# Work function and density of states near the Fermi level of films with (001) faces

All 13 films with (001) faces in the table were run with MS2 in GPAW, and the columns give work function and density of states near the Fermi level. Structures came from an earlier relaxation with PBE.

| crystal | crystal structure | film | work function (eV) | DOS within 0.2 eV of the Fermi level (states/eV per atom) |
|---|---|---|---|---|
| ZrTiC2(001) | – | 9 Å, Ti at the surface | 4.7 | 0.136 |
| ZrC(001) | – | 9 Å, Zr at the surface | 3.9 | 0.137 |
| ZrHfC2(001) | – | 9 Å, Hf at the surface | 4.1 | 0.139 |
| ZrNbC2(001) | – | 9 Å, Nb at the surface | 3.9 | 0.196 |
| Ta2NbC3(001) | Immm | 9.5 Å | 4.1 | 0.374 |
| RhSi(001) | P2_1/c | 5.1 Å | 4.6 | 0.404 |
| Co2PtIrSi4(001) | – | 9 Å, Pt at the surface | 4.9 | 0.442 |
| MnP(001) | Pnma | 11.7 Å | 5.0 | 0.467 |
| HfVAs(001) | – | 7 Å, As at the surface | 2.9 | 0.587 |
| InAs(001) | – | 14 Å, As at the surface | 4.7 | 0.614 |
| TiTaSi4(001) | – | 9 Å, Ta at the surface | 4.2 | 0.637 |
| TiSi2(001) | – | 9 Å, Ti at the surface | 3.6 | 0.772 |
| HfVPb(001) | – | 7 Å, Pb at the surface | 3.7 | 1.199 |

MnP(001) has the largest work function here (5.0 eV), and HfVAs(001) the smallest (2.9 eV). Comparing work function with density of states near the Fermi level across the table, I don't see a clear pattern. Mean work function: 3.6 eV for the 3 crystals that contain hafnium, 4.4 eV for all the others.